Calculated maximum shift of a host atom and outward shift of the neighbours of silicon vacancies

Each of the 21 silicon vacancies in this table comes with its maximum shift of a host atom and outward shift of the neighbours, as calculated with SevenNet-0 in SevenNet.

| crystal | crystal structure | defect | max. shift of a host atom (Å) | mean outward shift of neighbours (Å) |
|---|---|---|---|---|
| HfTiSi2O8 | I-4m2 | Si vacancy (site 1 of 2), cell of 35 atoms | 1.1 | 0.322 |
| Si4GeSnN8 | Pm | Si vacancy (site 1 of 4), cell of 27 atoms | 0.5 | 0.192 |
| Si3N4 | P6_3/m | Si vacancy, cell of 27 atoms | 0.3 | 0.180 |
| HfSi3O8 | P2 | Si vacancy (site 3 of 3), cell of 23 atoms | 0.3 | 0.167 |
| Si3Ge3N8 | Pm | Si vacancy (site 1 of 3), cell of 27 atoms | 0.4 | 0.139 |
| SiGeO4 | P-42_1m | Si vacancy, cell of 23 atoms | 0.2 | 0.106 |
| SiC | Imm2 | Si vacancy, −3% biaxial strain in the (110) plane, cell of 31 atoms | 0.1 | 0.074 |
| CoNiSi4 | R-3m | Si vacancy (10-fold site), cell of 23 atoms | 0.1 | 0.003 |
| TiSi | Pnma | Si vacancy, cell of 31 atoms | 0.1 | -0.030 |
| Si9Sn | R3m | Si vacancy (site 5 of 9), cell of 29 atoms | 0.3 | -0.158 |
| Si7Sn | P3m1 | Si vacancy (site 3 of 7), cell of 31 atoms | 0.2 | -0.172 |
| Si14GeSn | P-4m2 | Si vacancy (site 1 of 4), cell of 31 atoms | 0.3 | -0.174 |
| Si15Ge | Amm2 | Si vacancy (site 3 of 11), cell of 31 atoms | 0.2 | -0.176 |
| Si11Ge | Cm | Si vacancy (site 1 of 11), cell of 35 atoms | 0.2 | -0.176 |
| Si3Ge | R3m | Si vacancy (next to 1 Ge and 3 Si), cell of 27 atoms | 0.3 | -0.180 |
| Si5Ge3 | P3m1 | Si vacancy (site 4 of 5), cell of 31 atoms | 0.2 | -0.182 |
| Si7Ge | R3m | Si vacancy (site 6 of 7), cell of 31 atoms | 0.4 | -0.206 |
| TiSi2O6 | C222 | Si vacancy, cell of 35 atoms | 1.0 | -0.255 |
| SiSn | R-3m | Si vacancy (next to 4 Sn), cell of 31 atoms | 0.3 | -0.280 |
| Si3H | – | Si vacancy (site 3 of 3), sheet, cell of 31 atoms | 0.7 | -0.299 |
| SiSn3 | P-4m2 | Si vacancy, cell of 31 atoms | 0.4 | -0.366 |

The Si vacancy in HfTiSi2O8 has the largest outward shift of the neighbours in the table, at 0.322 Å, and the Si vacancy in SiSn3 the smallest, at -0.366 Å. In this set, the maximum shift of a host atom does not follow the outward shift of the neighbours in any obvious way.